Here we present mean nearest-neighbour distance, minimum optical phonon frequency and maximum zone-centre phonon frequency without LO shift for 8 crystals of space group P-3m1 that contain nickel, all calculated with MEAM in LAMMPS 22 Jul 2025.

| crystal | mean nearest-neighbour distance (Å) | min. optical phonon at Γ (cm⁻¹) | max. phonon at Γ, no LO shift (cm⁻¹) |
|---|---|---|---|
| NiPd5 | 2.68 | 49 | 225.73 |
| Ti2Ni | 2.56 | 38 | 241.15 |
| Ni2Pd | 2.55 | 106 | 253.92 |
| NiPd | 2.58 | 67 | 257.99 |
| Fe3Co2Ni | 2.47 | 150 | 295.28 |
| MnFe2Ni9 | 2.50 | 133 | 308.96 |
| Al2Ni | 2.53 | 205 | 314.12 |
| TiAl2Ni3 | 2.47 | 157 | 371.17 |

The maximum zone-centre phonon frequency without LO shift and the mean nearest-neighbour distance broadly move in opposite directions: where the maximum zone-centre phonon frequency without LO shift is higher, the mean nearest-neighbour distance is mostly smaller. An exception appears for Al2Ni and Fe3Co2Ni, where Al2Ni has the higher maximum zone-centre phonon frequency without LO shift (314.12 cm⁻¹ against 295.28 cm⁻¹) but a larger mean nearest-neighbour distance (2.53 Å against 2.47 Å).